Calculated distance to the site's neighbours and density of states near the Fermi level of point defects in crystals that contain palladium

The following table summarizes the distance to the site's neighbours and density of states near the Fermi level calculated for 16 point defects in crystals that contain palladium, where every calculation used PBE in VASP.

```
crystal,crystal structure,defect,mean distance to neighbours (Å),DOS within 0.4 eV of the Fermi level (states/eV per atom)
ZnAl4Pd,I422,"Sn-doped, cell of 24 atoms",2.8022,0.323
PdSi,Pnma,12.5% Ga,2.6502,0.268
HfTaPd2Si4,Pm,"25% Pt, −1% biaxial strain in the (100) plane",2.6054,0.376
CaPd2,cubic Laves,"Cd-doped, cell of 24 atoms",2.7461,0.498
CoPd2IrAs2,Pmn2_1,25% Ni,2.8348,0.477
PdPtSi2,Cc,6.25% Ga,2.6642,0.254
PdPb2,I4/mcm,"Cu-doped, cell of 24 atoms",2.9870,0.465
FePd3,Cu3Au type,"Cr-doped, cell of 32 atoms",2.7660,1.036
PdSe2,Pa-3,12.5% Co,2.4391,0.592
PdPt3Si4,Pm,12.5% As,2.7103,0.308
Pd4Si3Ge,R3,"Sn-doped, cell of 32 atoms",2.9210,0.376
PdPt3Si3Ge,Pm,8.33% Al,2.6479,0.261
PdBi,NiAs type,6.25% Sb,2.7825,0.506
PdPt2IrSi4,Pm,25% Al,2.6131,0.243
BaPd2P2,P4/mmm,12.5% La,3.4054,0.355
InPd,P4/mmm,"12.5% Hg, +1% biaxial strain in the (001) plane",2.9425,0.392
```

No systematic connection between the distance to the site's neighbours and the density of states near the Fermi level is apparent in these data.